This table holds the Fermi velocity and density of states near the Fermi level for 12 crystals of two elements. None of it is measured: the numbers were computed with PBE, using Elk 10.4.9. The crystal structures were relaxed beforehand with PBEsol, not with the method used for these values. Unlike the other columns, the mean atomic mass is simply worked out from the formula.

```
crystal           mean atomic mass (u)  mean Fermi velocity (×10⁵ m/s)  DOS within 0.2 eV of the Fermi level (states/eV per atom)
TiAs (NiAs type)                  61.4                           2.714                                                       0.82
TaMo3 (P2/m)                     117.2                           7.225                                                       0.44
NbRu (WC type)                    97.0                           4.134                                                       1.14
GdS (rock salt)                   94.7                           4.125                                                       0.84
ZnAl (Cmmm)                       46.2                          13.443                                                       0.37
Sn2O (CdI2 type)                  84.5                           9.202                                                       0.43
TaSi (Cmmm)                      104.5                           8.378                                                       0.41
CuRu (CsCl type)                  82.3                           3.920                                                       1.19
ZnPd (P4/mmm)                     85.9                          10.897                                                       0.21
SrCd (CsCl type)                 100.0                           5.799                                                       0.69
NbW (R-3m)                       138.4                           4.917                                                       1.12
ZrNb (Cmmm)                       92.1                           4.234                                                       1.71
```

If you sort by density of states near the Fermi level, you will see the Fermi velocity fall as the density of states near the Fermi level rises for most of the crystals, though not for every one. Take ZrNb (density of states near the Fermi level 1.71 states/eV per atom, Fermi velocity 4.234 ×10⁵ m/s) and TiAs (density of states near the Fermi level 0.82 states/eV per atom, Fermi velocity 2.714 ×10⁵ m/s). The first has the higher density of states near the Fermi level, but its Fermi velocity is higher, which goes against the trend. Averaged over the 3 crystals that contain niobium, the Fermi velocity is 4.428 ×10⁵ m/s, compared with 7.300 ×10⁵ m/s for the remaining ones.